Calculated bulk modulus and mean nearest-neighbour distance of crystals that contain magnesium

The table lists the bulk modulus and mean nearest-neighbour distance of 18 crystals that contain magnesium, calculated with PET-OMat-S+D3(BJ) in UPET 0.3.1.

| crystal | structure | bulk modulus (GPa) | mean nearest-neighbour distance (Å) |
|---|---|---|---|
| MgInSiN3 | Cc | 156.17 | 1.8579 |
| Mg2GeSnN4 | Pc | 135.46 | 1.9672 |
| MgZnSi2As4 | I-4 | 68.77 | 2.4004 |
| MgZn2CdSe4 | P3m1 | 54.77 | 2.4925 |
| Y2MgS4 | spinel | 65.66 | 2.5400 |
| MgGeSbAs | I2_12_12_1 | 48.06 | 2.5524 |
| Mg3P2 | P-3m1 | 68.07 | 2.5596 |
| Mg6Te2Se3S | P3m1 | 45.70 | 2.5674 |
| MgZnBr3Cl | P-1 | 23.29 | 2.5768 |
| Mg2AsI | R3m | 25.55 | 2.6032 |
| Mg4Te3S | Cm | 39.93 | 2.6110 |
| Mg4Te3Se | P-43m | 40.47 | 2.6613 |
| Mg2PI | R-3m | 48.11 | 2.7140 |
| Mg8Te7Se | Pmm2 | 38.38 | 2.7240 |
| MgZnCd3Te5 | R3m | 40.16 | 2.7548 |
| SrCa2MgSi2 | Pmc2_1 | 38.53 | 2.9065 |
| MgPb3I8 | P2/m | 13.87 | 3.1026 |
| CsMgSb | P4/nmm | 20.71 | 3.2136 |

- On the whole, the mean nearest-neighbour distance is smaller where the bulk modulus is higher, although the tendency is not strict.
- The tendency does not hold for MgZnCd3Te5 compared with MgZnBr3Cl. With bulk modulus values of 40.16 GPa and 23.29 GPa, their mean nearest-neighbour distances are 2.7548 Å and 2.5768 Å, so the mean nearest-neighbour distance of MgZnCd3Te5 is larger.
- Among the 3 crystals that contain silicon, the bulk modulus averages 87.82 GPa, against 47.21 GPa among the others.